## Results for crystals that contain titanium: calculated effective hole mass and formation energy

Calculations with vdW-DF-C09 in SIESTA provided the effective hole mass and formation energy of 11 crystals that contain titanium, which are presented in the following table.

```
crystal            structure  hole mass (mₑ)  formation energy (eV/atom)
TiGe2O6                 C2/c             2.1                       -2.15
HfTiPb2O6              Fm-3m             0.4                       -2.69
Ba2SrTi3O9                Cm             1.1                       -3.53
TiGe4SnO12                C2             2.2                       -1.86
Mg2HfTiO6             P4/mmm             1.6                       -2.93
Ca2TiGeN4                I-4             1.7                       -1.38
TiSi4C5                I-4m2             0.6                       -0.17
PbTiO3      cubic perovskite             0.4                       -2.60
SrCaTiSnO6              Pmmm             1.1                       -2.94
Ba2TiPbO6              Fm-3m             1.2                       -2.75
NaScTi2O6             P4/mmm             1.1                       -3.11
```

With a formation energy of -0.17 eV/atom, TiSi4C5 stands at the top of the set. Ba2SrTi3O9 stands at the bottom, with -3.53 eV/atom. Within this set, the effective hole mass offers no reliable guide to the formation energy.